## Results for films with (11-20) faces, electron affinity, ionisation energy and minimum direct gap

Here are calculated values for 11 films with (11-20) faces, covering electron affinity, ionisation energy and minimum direct gap, obtained with HSEsol using VASP. Before these calculations, all structures had been relaxed with PBEsol.

```
crystal            crystal structure                     film  electron affinity (eV)  ionisation energy (eV)  minimum direct gap (eV)
CdO(11-20)                  wurtzite                    7.3 Å                     5.0                    6.90                     1.91
Zn2TeSe(11-20)                  P3m1                    6.2 Å                     3.3                    6.22                     3.03
MgZnNF(11-20)                  P-6m2                    3.5 Å                     2.5                    6.02                     3.67
KNaI2(11-20)                    R-3m                    7.1 Å                     1.8                    6.01                     4.18
GaInBP3(11-20)                  P3m1                    3.7 Å                     3.6                    5.95                     2.36
Si3Sn(11-20)                     R3m          4.0 Å, H-capped                     2.8                    5.51                     2.70
In3SbAsP(11-20)                 P3m1                    8.7 Å                     3.8                    5.31                     1.51
GaInSb2(11-20)                  P3m1                    8.9 Å                     3.7                    5.19                     1.70
Sc2InCu3O6(11-20)                  –  10 Å, In at the surface                     3.1                    5.09                     2.10
Mg3P2(11-20)                   P-3m1                    8.3 Å                     3.2                    4.75                     1.57
BaAgBi(11-20)               P6_3/mmc                    9.8 Å                     3.0                    3.84                     0.79
```

The minimum direct gap is largest for KNaI2(11-20), at 4.18 eV, and smallest for BaAgBi(11-20), at 0.79 eV. On the whole, a higher ionisation energy goes along with a larger minimum direct gap in this set. This does not hold for CdO(11-20) and KNaI2(11-20): the ionisation energy of CdO(11-20) is higher (6.90 eV compared with 6.01 eV), but its minimum direct gap is smaller, 1.91 eV against 4.18 eV. In3SbAsP(11-20) and Sc2InCu3O6(11-20) also go against the trend: In3SbAsP(11-20) has the higher ionisation energy (5.31 eV against 5.09 eV), yet its minimum direct gap is smaller, at 1.51 eV compared with 2.10 eV for Sc2InCu3O6(11-20). For KNaI2(11-20) and GaInBP3(11-20) the ionisation energy is practically the same (6.01 eV and 5.95 eV), whereas the minimum direct gap comes out at 4.18 eV and 2.36 eV respectively.